Results for films with (110) faces: work function and surface energy

The table lists work function and surface energy for 10 films with (110) faces, calculated with PBEsol in PySCF.

| crystal | crystal structure | film | work function (eV) | surface energy (J/m²) |
|---|---|---|---|---|
| WMo(110) | CsCl type | 6.7 Å | 5.077 | 3.529 |
| HfOs(110) | CsCl type | 9.1 Å | 4.747 | 2.958 |
| NbAlRu2(110) | Heusler | 6.5 Å | 4.795 | 2.847 |
| WSiGe(110) | I4mm | 6.9 Å | 4.491 | 2.160 |
| Si(110) | I4_1/amd | 6.7 Å | 4.974 | 1.348 |
| ReTeS(110) | F-43m | 8.8 Å | 4.774 | 1.278 |
| InAgAu(110) | half-Heusler | 4.5 Å | 4.610 | 0.775 |
| LiPb(110) | CsCl type | 7.4 Å | 3.988 | 0.523 |
| Sn(110) | I4_1/amd | 4.1 Å | 4.567 | 0.501 |
| InAu(110) | P4/mmm | 10.4 Å | 4.327 | 0.434 |

No crystal here exceeds the work function of WMo(110), which is 5.077 eV, and none falls below that of LiPb(110), which is 3.988 eV. In most pairs, the crystal with the larger work function also has the higher surface energy.

Si(110) and HfOs(110) go against this. The work function is 4.974 eV for Si(110) and 4.747 eV for HfOs(110), while the surface energy is 1.348 J/m² for Si(110) and 2.958 J/m² for HfOs(110), so Si(110) has the lower surface energy despite its larger work function. Likewise, ReTeS(110) has a larger work function than WSiGe(110) (4.774 eV and 4.491 eV), but the surface energy of ReTeS(110) is lower, at 1.278 J/m² for ReTeS(110) against 2.160 J/m² for WSiGe(110). A close match in work function does not mean a close surface energy: NbAlRu2(110) (4.795 eV, 2.847 J/m²) and ReTeS(110) (4.774 eV, 1.278 J/m²) show this.